# A computational survey of effective electron mass, mean nearest-neighbour distance, formation energy and band gap in crystals of space group Cm

The table lists the effective electron mass, mean nearest-neighbour distance, formation energy and band gap of 11 crystals of space group Cm, calculated at the WC level with SIESTA 5.4.2.

```
crystal	electron mass (mₑ)	mean nearest-neighbour distance (Å)	formation energy (eV/atom)	band gap (eV)
Mg2TiSiO6	2.45	1.840	-2.8653	2.092
TaNbAl2O8	1.43	1.869	-2.9730	3.544
BaSrTi2O6	0.68	2.067	-3.4795	1.970
Sc5InN6	0.52	2.135	-1.8579	1.042
Sc4AlGa2InN8	0.39	2.160	-1.3989	0.831
MgZnGeO4	0.28	1.837	-1.8126	1.403
ZnCd2HgS4	0.11	2.406	-0.6748	1.020
Mg3ZnCd2Te6	0.11	2.740	-0.5600	1.383
Mg2ZnAl3Sb3Te3	0.10	2.694	-0.3554	1.401
Zn4Hg4Se3S5	0.07	2.392	-0.5569	0.621
Al4In2Sb3As3	0.05	2.567	-0.2297	0.313
```

The band gap ranges from 0.313 eV for Al4In2Sb3As3 to 3.544 eV for TaNbAl2O8. A larger effective electron mass is, for the most part, accompanied by a larger band gap. One departure from the trend concerns Sc4AlGa2InN8 and Mg2ZnAl3Sb3Te3: the effective electron mass of Sc4AlGa2InN8 is larger (0.39 mₑ versus 0.10 mₑ), yet its band gap (0.831 eV) is smaller than that of Mg2ZnAl3Sb3Te3 (1.401 eV). Likewise, Sc5InN6 does not follow the trend when compared with MgZnGeO4: its effective electron mass is larger (0.52 mₑ against 0.28 mₑ), whereas its band gap, at 1.042 eV, is smaller than the 1.403 eV of MgZnGeO4. Crystals that contain oxygen, 4 in number, show a mean band gap of 2.252 eV, whereas the others show a mean of 0.944 eV. Calculations of this sort leave open whether all the crystals can be produced, as some of them have not been realised beyond theory.